**Crystals that contain calcium: volume per atom and band gap**

I calculated the volume per atom and band gap of 16 crystals that contain calcium with LDA, using SIESTA, and the values are collected in the table below.

```json
[
  {"crystal": "CaZn3O4 (I-42m)", "volume per atom (Å³)": 12.52, "band gap (eV)": 1.74},
  {"crystal": "Ca2In2O5 (I4/mmm)", "volume per atom (Å³)": 14.16, "band gap (eV)": 0.00},
  {"crystal": "Ca3MgF8 (Pm-3m)", "volume per atom (Å³)": 11.93, "band gap (eV)": 6.44},
  {"crystal": "Ba3CaRu2Se9 (P-3m1)", "volume per atom (Å³)": 25.79, "band gap (eV)": 0.00},
  {"crystal": "SrCaF4 (P4/mmm)", "volume per atom (Å³)": 13.95, "band gap (eV)": 6.90},
  {"crystal": "Ca2TaBiO6 (I4/m)", "volume per atom (Å³)": 13.63, "band gap (eV)": 2.46},
  {"crystal": "CaSi2 (I4_1/amd)", "volume per atom (Å³)": 19.43, "band gap (eV)": 0.00},
  {"crystal": "CaMgS2 (P4/mmm)", "volume per atom (Å³)": 19.60, "band gap (eV)": 2.01},
  {"crystal": "Ca2MgSe3 (P-3m1)", "volume per atom (Å³)": 22.87, "band gap (eV)": 2.12},
  {"crystal": "CaH2 (fluorite)", "volume per atom (Å³)": 12.43, "band gap (eV)": 0.00},
  {"crystal": "Ca4As2O (I4/mmm)", "volume per atom (Å³)": 21.39, "band gap (eV)": 1.08},
  {"crystal": "Ca3Cu2Cl2O4 (I4/mmm)", "volume per atom (Å³)": 13.46, "band gap (eV)": 0.00},
  {"crystal": "Ca2TeSe (P-6m2)", "volume per atom (Å³)": 27.60, "band gap (eV)": 1.49},
  {"crystal": "Ca4BiI5 (I4/mmm)", "volume per atom (Å³)": 38.55, "band gap (eV)": 1.63},
  {"crystal": "CaHfH6 (C2/m)", "volume per atom (Å³)": 7.40, "band gap (eV)": 0.00},
  {"crystal": "CaPdO2 (P4/mmm)", "volume per atom (Å³)": 12.07, "band gap (eV)": 0.00}
]
```

Volume per atom and band gap don't seem to be connected here in any obvious way. Band gaps calculated with LDA are usually smaller than measured ones. Whether all these crystals can be made is not something these calculations reveal, and some of them exist only on paper.